## Crystals of two elements, calculated density and mean nearest-neighbour distance

The table below lists the density and mean nearest-neighbour distance of 15 crystals of two elements, calculated at the PET-OMat-S level with UPET. The mean atomic mass column comes from the formula alone and involves no calculation.

| crystal | structure | density (g/cm³) | mean nearest-neighbour distance (Å) | mean atomic mass (u) |
|---|---|---|---|---|
| ZrIr3 | Cu3Au type | 17.63 | 2.81 | 167 |
| AlPt | CsCl type | 12.49 | 2.68 | 111 |
| NiRh5 | P-6m2 | 11.61 | 2.64 | 96 |
| Ru4C | Pm-3m | 10.82 | 2.16 | 83 |
| Ni2Ru | Amm2 | 10.15 | 2.53 | 73 |
| Ga2Au | P4/mmm | 9.71 | 2.59 | 112 |
| FePd | P3m1 | 9.69 | 2.58 | 81 |
| Co3Mo | P-6m2 | 9.35 | 2.49 | 68 |
| VRh | CsCl type | 9.09 | 2.63 | 77 |
| Fe3C | Pnma | 7.90 | 1.98 | 45 |
| Ta2O5 | I4/mmm | 5.44 | 1.92 | 63 |
| LaSi2 | P4_132 | 4.87 | 2.64 | 65 |
| LiCu | R-3m | 4.66 | 2.61 | 35 |
| Al3Ni | P-6m2 | 4.02 | 2.56 | 35 |
| LiC | P6_3/mmc | 1.38 | 1.99 | 9 |

ZrIr3 shows the highest density in the table, at 17.63 g/cm³, whilst LiC shows the lowest, at 1.38 g/cm³. There is a general tendency for the density to be higher where the mean atomic mass is higher.

This does not hold for every pair. Ga2Au has the higher mean atomic mass (112 u against 96 u for NiRh5), yet its density is lower: 9.71 g/cm³ against 11.61 g/cm³. Volume per atom accounts for the difference. At 19.18 Å³, the atoms of Ga2Au take up more room than those of NiRh5 at 13.66 Å³, so Ga2Au is less dense even with its heavier atoms.